## Debye temperature and shear modulus of crystals of space group Cm

Calculated quantities: Debye temperature and shear modulus. Set: 13 crystals of space group Cm. Method: PET-OMat-S. Program: UPET.

| crystal | elastic Debye temperature (K) | shear modulus (GPa) |
|---|---|---|
| Zn2CdTe3 | 191.3 | 18.11 |
| MgCdSeS | 232.1 | 16.60 |
| In6As5P | 245.2 | 26.98 |
| Si4Ge3Pb2C3 | 249.3 | 22.71 |
| AlIn2BP4 | 385.0 | 39.85 |
| Si5Ge6Sn | 387.3 | 46.76 |
| Ga3InAsN3 | 389.9 | 50.55 |
| AlGa2As2N | 398.9 | 50.12 |
| Al2GaAsP2 | 432.1 | 44.15 |
| Al2AsP | 444.7 | 42.69 |
| Ta2NbWMo2C3N3 | 560.6 | 163.45 |
| Si7C5 | 597.1 | 49.07 |
| Nb3VC2N2 | 712.9 | 165.92 |

The data show a tendency for a higher shear modulus to go with a higher Debye temperature. Ga3InAsN3 and Al2AsP deviate from this tendency. Ga3InAsN3 has the higher shear modulus of the two (50.55 GPa against 42.69 GPa), yet its Debye temperature is lower than that of Al2AsP (389.9 K against 444.7 K).

For the subset of 4 crystals that contain carbon, the average Debye temperature is 530.0 K. The complementary subset averages 345.2 K. Of all entries, Nb3VC2N2 has the highest Debye temperature, 712.9 K, and Zn2CdTe3 the lowest, 191.3 K.